This table collects 11 crystals that contain nitrogen together with their effective hole mass and mean nearest-neighbour distance. The values come from calculations with r2SCAN, run in VASP 6.6.1.

```
crystal     structure  hole mass (mₑ)  mean nearest-neighbour distance (Å)
HfGeN2O          I4mm            0.63                                1.891
YSc2GaN4       P4/mmm            0.37                                2.128
Y3Sc4N7          R-3m            0.37                                2.322
Ga3InN4           R3m            0.40                                1.963
Sc6AlInN8        C2/m            0.38                                2.181
SiSn2N4        spinel            0.62                                1.923
YAl5N6          P-3m1            0.49                                2.077
Al4Ga3InN8         Cm            0.85                                1.912
AlGa2In3N6       Amm2            0.54                                2.106
Al5GaN6          P3m1            0.77                                1.896
GaInBN3          Imm2            0.39                                1.842
```

There is a tendency here: a larger effective hole mass usually goes along with a smaller mean nearest-neighbour distance. The trend is not followed by SiSn2N4 and GaInBN3. The effective hole mass of SiSn2N4 is larger (0.62 mₑ, against 0.39 mₑ for GaInBN3), while the mean nearest-neighbour distance of SiSn2N4, at 1.923 Å, is larger than the 1.842 Å of GaInBN3. The mean nearest-neighbour distance runs from 1.842 Å for GaInBN3 up to 2.322 Å for Y3Sc4N7.